Crystals that contain cadmium: density and bulk modulus

Listed here are 9 crystals that contain cadmium together with their density and bulk modulus, each obtained from a PBE calculation in Quantum ESPRESSO.

| crystal | density (g/cm³) | bulk modulus (GPa) |
|---|---|---|
| Sc2CdO4 (spinel) | 4.744 | 141.3 |
| In2Cd (antifluorite) | 6.601 | 31.6 |
| Mg2Cd2Te3Se (Amm2) | 4.550 | 36.4 |
| BaCd2SeC (P3m1) | 6.171 | 49.3 |
| Zn3CdO4 (Pm-3m) | 6.916 | 153.3 |
| MgZn2CdO4 (Pm) | 5.150 | 113.7 |
| CdSiN2 (P3m1) | 5.610 | 134.1 |
| Zn3CdO4 (P-43m) | 5.784 | 119.4 |
| CdTe (zinc blende) | 5.474 | 35.5 |

Of the crystals in the table, Zn3CdO4 (Pm-3m) has the highest density, at 6.916 g/cm³, and Mg2Cd2Te3Se has the lowest, at 4.550 g/cm³. Whatever the density, the bulk modulus varies without any evident dependence on it in this set.

The volumes calculated with PBE are usually slightly too large, so the resulting densities are slightly too low.